For 8 crystals of space group R-3c that contain carbon, the lattice parameter c, density and band gap were obtained from r2SCAN calculations carried out in the unnamed code, and the results are compiled below. The values of the mean atomic mass are derived from the composition alone and are not results of the calculations.

| crystal | c (Å) | density (g/cm³) | band gap (eV) | mean atomic mass (u) |
|---|---|---|---|---|
| MnCO3 | 15.5482 | 3.7 | 3.45 | 23.0 |
| CoCO3 | 14.8090 | 4.3 | 1.55 | 23.8 |
| ZnCO3 | 14.9592 | 4.5 | 4.41 | 25.1 |
| CdCO3 | 16.2923 | 5.0 | 3.47 | 34.5 |
| Ni3C | 12.8207 | 8.1 | 0.00 | 47.0 |
| Zr3C2 | 16.2345 | 6.4 | 0.00 | 59.5 |
| Zr3C | 16.0150 | 6.2 | 0.00 | 71.4 |
| Pd3C | 14.1991 | 10.5 | 0.00 | 82.8 |

A mean band gap of 3.22 eV is found for the 4 crystals that contain oxygen, and of 0.00 eV for the others. A higher mean atomic mass is generally accompanied by a smaller band gap, although the trend is not strict. One counterexample is found in ZnCO3, whose mean atomic mass is higher than that of MnCO3 (25.1 u against 23.0 u) while its band gap is larger (4.41 eV against 3.45 eV).